Comparing change in volume per atom and distance to the site's neighbours across indium-doped crystals

This table lists the change in volume per atom and distance to the site's neighbours of 9 indium-doped crystals. The values were calculated with PBE in SIESTA.

| crystal | crystal structure | defect | change in volume (%) | mean distance to neighbours (Å) |
|---|---|---|---|---|
| Li2PtH4 | I4/mmm | In-doped, cell of 28 atoms | 8.5 | 1.7887 |
| SrZrO3 | cubic perovskite | In-doped, cell of 40 atoms | 0.8 | 2.1387 |
| MgO | wurtzite | In-doped, cell of 36 atoms | 3.1 | 2.1836 |
| Zn2Sn3O8 | P6_3mc | In-doped, cell of 26 atoms | 4.4 | 2.2431 |
| Si3Sn | P-4m2 | In-doped, cell of 32 atoms | −0.1 | 2.5820 |
| TiGeSn2Se8 | P-4 | In-doped, cell of 24 atoms | −1.4 | 2.6500 |
| LiAg | R-3m | In-doped, cell of 32 atoms | 1.7 | 2.9099 |
| Au5Sn | R32 | In-doped, cell of 24 atoms | −0.3 | 2.9711 |
| Sr4LiMg | I422 | In-doped, cell of 24 atoms | −0.5 | 3.5752 |

Crystals with a larger distance to the site's neighbours tend to have a smaller change in volume per atom. This is a general trend and not a strict rule. Comparing In-doped Zn2Sn3O8 and In-doped SrZrO3 shows an exception. The distance to the site's neighbours is larger for In-doped Zn2Sn3O8 (2.2431 Å) than for In-doped SrZrO3 (2.1387 Å). The change in volume per atom, however, is larger for In-doped Zn2Sn3O8 (4.4 %) than for In-doped SrZrO3 (0.8 %). Likewise, In-doped LiAg and In-doped Si3Sn go against the tendency. The distance to the site's neighbours is larger for In-doped LiAg (2.9099 Å) than for In-doped Si3Sn (2.5820 Å). The change in volume per atom of In-doped LiAg (1.7 %) is nevertheless larger than that of In-doped Si3Sn (−0.1 %). Among these crystals, the distance to the site's neighbours is largest for In-doped Sr4LiMg, with 3.5752 Å. It is smallest for In-doped Li2PtH4, with 1.7887 Å.